The table lists ionisation energy and band gap for 9 films with (110) faces, calculated at the WC level with Quantum ESPRESSO. Geometries come from an earlier relaxation with PBE.

```
crystal         crystal structure                     film  ionisation energy (eV)  band gap (eV)
Y2Si2SO6(110)                   –   11 Å, S at the surface                     6.6            4.1
Y2Si2SeO6(110)                  –  11 Å, Se at the surface                     6.5            3.8
LiGaS2(110)                 I-42d                   10.0 Å                     6.3            2.6
TiO2(110)                I4_1/amd                    6.7 Å                     6.6            2.2
AlP(110)              zinc blende                    9.7 Å                     5.7            1.0
SiGe(110)             zinc blende         11.9 Å, H-capped                     4.5            0.9
InP(110)              zinc blende                   12.6 Å                     5.2            0.9
BP(110)               zinc blende                    9.6 Å                     5.6            0.4
InN(110)              zinc blende                    8.9 Å                     5.2            0.4
```

Where the band gap is larger, the ionisation energy is usually higher too. The trend does not hold for SiGe(110) and BP(110): with a larger band gap (0.9 eV against 0.4 eV), SiGe(110) has a lower ionisation energy (4.5 eV against 5.6 eV). The mean band gap is 3.4 eV for the 3 crystals that contain oxygen and 1.0 eV for all others.